A table of computed maximum gap near the Fermi level and maximum atomic spin moment for point defects in crystals that contain barium

Computed values of the maximum gap near the Fermi level and maximum atomic spin moment are given for 7 point defects in crystals that contain barium. We used PBE within CP2K 2026.2.

| crystal | crystal structure | defect | max. gap near the Fermi level (eV) | max. spin moment of an atom (μB) |
|---|---|---|---|---|
| BaClF | P4/nmm | F vacancy, cell of 23 atoms | 4.149 | 0.3 |
| Ba2SrZr2SnO9 | Cmmm | N-doped, cell of 30 atoms | 2.498 | 0.9 |
| BaSrTi2O6 | Imm2 | V-doped, cell of 40 atoms | 1.519 | 0.9 |
| Ba2ZrTiO6 | Fm-3m | 16.7% N | 1.069 | 0.9 |
| BaTiFe2O6 | R3 | Ta-doped, cell of 40 atoms | 0.949 | 3.9 |
| Ba2TiSnO6 | Fm-3m | Fe-doped, cell of 40 atoms | 0.847 | 3.4 |
| BaTiO3 | Amm2 | Fe-doped, cell of 30 atoms | 0.803 | 3.2 |

The maximum gap near the Fermi level reaches its maximum of 4.149 eV for the F vacancy in BaClF. Its minimum, 0.803 eV, belongs to Fe-doped BaTiO3. A larger maximum atomic spin moment usually goes with a smaller maximum gap near the Fermi level in this set. Compare Ta-doped BaTiFe2O6 with Fe-doped BaTiO3. The maximum atomic spin moment is larger for Ta-doped BaTiFe2O6 (3.9 μB against 3.2 μB). The maximum gap near the Fermi level is larger for Ta-doped BaTiFe2O6 (0.949 eV against 0.803 eV).